# Crystals of three elements: isotopically pure lattice thermal conductivity at 300 K and minimum optical phonon frequency

For 7 crystals of three elements I have computed the isotopically pure lattice thermal conductivity at 300 K and minimum optical phonon frequency with PBEsol, using the unnamed plane-wave code. The results are collected in the table below.

```
crystal    structure  lattice thermal conductivity at 300 K, single isotopes (W/(m K))  min. optical phonon at Γ (cm⁻¹)
Cd5Te2Se3        R3m                                                               4.1                            20.83
In2SbAs        I-42d                                                              10.7                            41.31
Al2In3As5        R3m                                                              14.6                            32.98
Zn5Se4S          R3m                                                              14.6                            37.88
Ga3AlAs4        P3m1                                                              29.3                            47.72
GaIn3P4         Pmm2                                                              37.3                            61.38
Al6As5P         P3m1                                                              40.9                            44.22
```

The minimum optical phonon frequency ranges from 20.83 cm⁻¹ for Cd5Te2Se3 to 61.38 cm⁻¹ for GaIn3P4. On the whole, crystals with a higher isotopically pure lattice thermal conductivity at 300 K also have a higher minimum optical phonon frequency, although the rule is not without exceptions. Consider Al2In3As5 and In2SbAs. The isotopically pure lattice thermal conductivity at 300 K is 14.6 W/(m K) for Al2In3As5 and 10.7 W/(m K) for In2SbAs, so Al2In3As5 has the higher isotopically pure lattice thermal conductivity at 300 K. Its minimum optical phonon frequency, however, is lower: 32.98 cm⁻¹, as against 41.31 cm⁻¹.